Each row is one of 17 crystals of space group P3m1. The columns give density of states near the Fermi level and mean nearest-neighbour distance. Every value was calculated with PBEsol, using Quantum ESPRESSO.

```
crystal    DOS within 0.2 eV of the Fermi level (states/eV per atom)  mean nearest-neighbour distance (Å)
Ga2CO                                                            0.1                                1.969
TiNbCrN3                                                         0.4                                2.087
InB2AsP2                                                         0.2                                2.094
Ga2InSbN2                                                        0.2                                2.118
Si5C                                                             0.1                                2.124
GaBAsP                                                           0.1                                2.155
AlInSbN                                                          0.2                                2.156
HfMoCN                                                           0.4                                2.197
ZrNb3C2N2                                                        0.4                                2.210
GaCuSeS                                                          0.2                                2.293
Al2InSbP2                                                        0.2                                2.468
CoNiPd2                                                          1.2                                2.496
TaNbSi                                                           0.5                                2.537
TaWMo3As5                                                        0.5                                2.546
ZrNbSi                                                           0.6                                2.559
NiPtRh2                                                          1.9                                2.588
In2NiAgPd                                                        0.5                                2.625
```

In2NiAgPd has the largest mean nearest-neighbour distance in the table: 2.625 Å. Ga2CO has the smallest: 1.969 Å. The trend is positive. A larger mean nearest-neighbour distance usually comes with a higher density of states near the Fermi level. Not every pair fits. For GaBAsP, the mean nearest-neighbour distance is 2.155 Å, larger than the 2.087 Å of TiNbCrN3. Its density of states near the Fermi level of 0.1 states/eV per atom is lower than the 0.4 states/eV per atom of TiNbCrN3.

Not all of these crystals are known to be makeable. The calculations do not settle this. Some exist only on paper.